# Point defects in crystals that contain nitrogen: outward shift of the neighbours and maximum gap near the Fermi level

The outward shift of the neighbours and maximum gap near the Fermi level shown below were computed for 20 point defects in crystals that contain nitrogen using PBEsol in the unnamed code.

```
crystal       crystal structure                                                      defect  mean outward shift of neighbours (Å)  max. gap near the Fermi level (eV)
AlIn2N3                      Cm                   N vacancy (site 4 of 6), cell of 23 atoms                                  -0.1                                1.25
TiSiN2O                      Cc                                 O vacancy, cell of 29 atoms                                  -0.2                                1.68
InN                    wurtzite                                 N vacancy, cell of 35 atoms                                  -0.1                                0.83
Mg4Si2GeSnN8                 P1           Mg-on-Si antisite (site 2 of 2), cell of 32 atoms                                   0.2                                2.58
YScGaN3                    P3m1                          Y-on-Ga antisite, cell of 24 atoms                                   0.1                                0.34
Y3Al2GaIn2N8                 Cm    N vacancy (next to 2 Al, 1 Ga and 3 Y), cell of 31 atoms                                   0.0                                0.60
AlGa2N3                  P6_3mc                  N vacancy (next to 4 Ga), cell of 47 atoms                                  -0.1                                1.85
Al4GaIn7N12                P3m1           Ga-on-In antisite (site 1 of 3), cell of 24 atoms                                  -0.1                                0.48
Ta3NbN4O4                    Cm                  N vacancy (next to 2 Ta), cell of 35 atoms                                   0.1                                1.43
Si3Ge3N8                    P-6                         Si-on-Ge antisite, cell of 42 atoms                                  -0.1                                3.22
Sc2Al2InN5                  R3m                                In vacancy, cell of 39 atoms                                   0.1                                0.88
ZnSiN2                      R3m  Zn-on-N antisite (next to 3 Si and 1 Zn), cell of 28 atoms                                   0.3                                0.56
Ge3N4                     Fd-3m                  Ge vacancy (4-fold site), cell of 27 atoms                                   0.3                                1.44
ScInN2                   Pmn2_1                         In-on-Sc antisite, cell of 32 atoms                                   0.1                                1.37
Si5GeN8                    R-3m                  N vacancy (next to 4 Si), cell of 27 atoms                                   0.0                                1.58
MgSiN2                   Pna2_1                   N vacancy (site 1 of 2), cell of 31 atoms                                   0.0                                1.85
GaInN2                     P3m1                   N vacancy (site 2 of 6), cell of 35 atoms                                  -0.1                                0.37
AlGa3In2N6                 P3m1                   N vacancy (site 1 of 6), cell of 47 atoms                                   0.0                                0.71
Sc7AlN8                    C2/m                   N vacancy (site 3 of 4), cell of 31 atoms                                   0.1                                0.50
Sc3InN4                    Cmmm         N vacancy (next to 1 In and 5 Sc), cell of 31 atoms                                   0.0                                0.36
```

Within this table, the maximum gap near the Fermi level and the outward shift of the neighbours show no clear relation to each other.